Band gap, effective hole mass and volume per atom calculated for crystals of space group Imm2 that contain antimony

We consider 12 crystals of space group Imm2 that contain antimony. Their band gap, effective hole mass and volume per atom were calculated at the LDA level with CP2K 2026.2 and are listed in the table. With LDA, volumes usually come out slightly smaller than measured, so the calculated densities are slightly too high.

| crystal | band gap (eV) | hole mass (mₑ) | volume per atom (Å³) |
|---|---|---|---|
| Al2GaSb2As | 0.558 | 0.13 | 26.143 |
| Al3Sb2As | 1.052 | 0.21 | 26.232 |
| Sc2Al2GaSb5 | 0.721 | 0.35 | 30.193 |
| AlGa2SbP2 | 0.706 | 0.18 | 22.324 |
| Al2GaIn2Sb5 | 0.430 | 0.07 | 30.256 |
| B3Sb2As | 0.746 | 0.23 | 15.979 |
| AlGa6Sb7 | 0.311 | 0.05 | 27.870 |
| AlGa2Sb3 | 0.591 | 0.09 | 27.991 |
| ScPb2SbO6 | 2.657 | 0.67 | 13.252 |
| AlGa2SbAs2 | 0.483 | 0.10 | 24.121 |
| Ga5SbAs2P2 | 0.449 | 0.10 | 22.203 |
| B5SbAs2P2 | 0.470 | 0.27 | 13.215 |

The effective hole mass and the band gap broadly rise together: a larger effective hole mass usually goes with a larger band gap. B5SbAs2P2 runs against this trend. Its effective hole mass is larger than that of AlGa2SbP2 (0.27 mₑ against 0.18 mₑ), yet its band gap is smaller (0.470 eV against 0.706 eV). Averaged over the 8 crystals that contain gallium, the band gap is 0.531 eV. For the remaining crystals, the average is 1.231 eV.